The table holds calculated change in volume per atom and density of states near the Fermi level. It covers 9 point defects in crystals that contain oxygen. The calculations used PBE in VASP 6.6.1.

```
crystal    crystal structure                      defect  change in volume (%)  DOS within 0.4 eV of the Fermi level (states/eV per atom)
Hf3Ti3O                   Cm                    16.7% Zr                  0.42                                                        0.9
Ti2O               CdI2 type                     5.56% W                 -0.02                                                        0.5
IrRu3O8                 Cmmm  Bi-doped, cell of 24 atoms                  5.23                                                        0.6
MnCdO2                  R-3m  Al-doped, cell of 28 atoms                 -0.83                                                        0.1
Cu2SeO                 P-4m2                     12.5% F                  1.24                                                        0.4
Ba2TiNbO6             P4/mmm                      25% La                 -1.04                                                        0.3
MgPtO2                  R-3m  Li-doped, cell of 28 atoms                  3.33                                                        0.7
LiTi2O4               spinel  Fe-doped, cell of 28 atoms                  0.88                                                        0.5
TiCrO4                  Cmmm  Fe-doped, cell of 24 atoms                 -0.69                                                        0.4
```

The density of states near the Fermi level and the change in volume per atom tend to rise together. A higher density of states near the Fermi level usually comes with a larger change in volume per atom. Not every pair fits. For Hf3Ti3O with 16.7% Zr the density of states near the Fermi level is 0.9 states/eV per atom and the change in volume per atom is 0.42 %. For Bi-doped IrRu3O8 they are 0.6 states/eV per atom and 5.23 %. The change in volume per atom of Hf3Ti3O with 16.7% Zr is smaller, although its density of states near the Fermi level is higher. Ti2O with 5.56% W and Cu2SeO with 12.5% F form a further exception. With 0.5 states/eV per atom, Ti2O with 5.56% W has a higher density of states near the Fermi level than Cu2SeO with 12.5% F with 0.4 states/eV per atom. But the change in volume per atom of Ti2O with 5.56% W is smaller: -0.02 % for Ti2O with 5.56% W, 1.24 % for Cu2SeO with 12.5% F. Of all entries, Bi-doped IrRu3O8 has the largest change in volume per atom: 5.23 %. At the other end is Ba2TiNbO6 with 25% La, with -1.04 %.